Crystals with the rock-salt structure and their computed band gaps

This table covers 11 crystals with the rock-salt structure. The columns give band gaps, calculated with r2SCAN+rVV10 using the unnamed plane-wave code. The formula of each crystal fixes its mean atomic mass. The calculations play no part in it.

| crystal | band gap (eV) | mean atomic mass (u) |
|---|---|---|
| CaO | 4.2 | 28.0 |
| PbS | 0.6 | 119.6 |
| GaN | 1.2 | 41.9 |
| MgSe | 2.5 | 51.6 |
| HF | 3.7 | 10.0 |
| AgI | 1.1 | 117.4 |
| LiF | 10.4 | 13.0 |
| CsCl | 5.4 | 84.2 |
| GdN | 0.0 | 85.6 |
| SnTe | 0.1 | 123.2 |
| LaTe | 0.0 | 133.3 |

Where the band gap is larger, the mean atomic mass is usually lower. The tendency does not hold for PbS and GdN. PbS has a larger band gap (0.6 eV vs. 0.0 eV). Its mean atomic mass is nonetheless higher (119.6 u vs. 85.6 u).